Table of transverse speed of sound and bulk modulus for crystals that contain caesium

Calculations with MACE-MPA-0 in MACE 0.3.16 supplied the transverse speed of sound and bulk modulus shown below for 10 crystals that contain caesium.

```
crystal,transverse speed of sound (km/s),bulk modulus (GPa)
Cs3RbPb4Br12 (Pm),1.1,11.45
Cs2IBr (P4/mmm),1.1,11.01
CsNaI2 (P-3m1),1.2,10.94
Cs4TlCl5 (I4),1.2,12.12
Cs2SiAsP (Ima2),1.3,23.23
Cs2Y2Hg2SeS5 (Amm2),1.7,26.34
Cs4NaLi3Si2O8 (P1),2.0,34.20
Cs2NaMoF6 (Fm-3m),2.1,37.94
CsAsO2 (P6_3/mmc),2.5,69.25
Cs2TaNbO6 (P4/mmm),3.8,166.26
```

As a rule, though not without exceptions, the crystals whose bulk modulus is higher also have the higher transverse speed of sound. The tendency does not hold for Cs3RbPb4Br12 and CsNaI2. With a bulk modulus of 11.45 GPa, Cs3RbPb4Br12 exceeds CsNaI2 (10.94 GPa), while its transverse speed of sound of 1.1 km/s is lower than the 1.2 km/s of CsNaI2.

Splitting the table gives a mean bulk modulus of 89.90 GPa for the 3 crystals that contain oxygen and of 19.00 GPa for all others. Of the crystals listed, Cs2TaNbO6 has the highest bulk modulus, at 166.26 GPa, and CsNaI2 the lowest, at 10.94 GPa.